# Density of states near the Fermi level, work function and surface energy for a set of films with (010) faces that contain germanium

For 6 films with (010) faces that contain germanium, the density of states near the Fermi level, work function and surface energy were calculated with r2SCAN. The calculations were run in the unnamed plane-wave code, and the results are collected in the table below.

```
crystal,crystal structure,film,DOS within 0.2 eV of the Fermi level (states/eV per atom),work function (eV),surface energy (J/m²)
CoNiSiGe(010),Pmc2_1,17.3 Å,0.319,4.39,2.287
NiPdSiGe(010),Pmc2_1,11.9 Å,0.432,4.25,1.704
NiGe(010),Pnma,8.6 Å,0.478,4.74,1.627
NiPtSiGe(010),P2_1/m,7.1 Å,0.510,4.81,1.570
NiPtGe2(010),Pmn2_1,5.6 Å,0.554,4.65,1.420
Ti2SiGe(010),C2/m,3.7 Å,1.048,3.86,1.675
```

The surface energy ranges from 1.420 J/m² for NiPtGe2(010) to 2.287 J/m² for CoNiSiGe(010). The density of states near the Fermi level and the surface energy tend to move in opposite directions. The tendency does not hold for Ti2SiGe(010) and NiPtSiGe(010): Ti2SiGe(010) has the higher density of states near the Fermi level, 1.048 states/eV per atom against 0.510 states/eV per atom, but a higher surface energy, 1.675 J/m² against 1.570 J/m².